Comparing substitution energy and distance to the site's neighbours across iron-doped crystals that contain oxygen

Here we look at 10 iron-doped crystals that contain oxygen. Their substitution energy and distance to the site's neighbours were calculated with PBEsol, using the unnamed plane-wave code, and are given in the table.

| crystal | crystal structure | defect | substitution energy (eV) | mean distance to neighbours (Å) |
|---|---|---|---|---|
| Li4Co3OF8 | Cm | Fe-doped, cell of 48 atoms | -0.65 | 2.0541 |
| MgZn5Cd2O8 | P3m1 | Fe-doped, cell of 48 atoms | 0.60 | 1.9131 |
| Zn5CdO6 | P3m1 | Fe-doped, cell of 48 atoms | 1.15 | 1.9215 |
| MgCo3O4 | P2/m | Fe-doped, cell of 32 atoms | -0.64 | 2.0869 |
| Mg2VO4 | spinel | Fe-doped, cell of 28 atoms | 2.37 | 1.8946 |
| LiO | P6_3/mmc | Fe-doped, cell of 72 atoms | 2.97 | 1.9826 |
| LiTaO3 | R3c | Fe-doped, cell of 40 atoms | 4.17 | 2.1399 |
| SiSn6O8 | F-43m | Fe-doped, cell of 60 atoms | 5.15 | 1.8741 |
| InGaZnO4 | R3m | Fe-doped, cell of 28 atoms | 1.36 | 1.9644 |
| K6MnO4 | P6_3mc | Fe-doped, cell of 44 atoms | 0.42 | 1.9078 |

The largest distance to the site's neighbours we found belongs to Fe-doped LiTaO3, at 2.1399 Å. The smallest belongs to Fe-doped SiSn6O8, at 1.8741 Å. The distance to the site's neighbours and the substitution energy do not seem to be connected in any clear way here. Every defect is neutral, and the energies count atoms as coming from or going to the pure elements.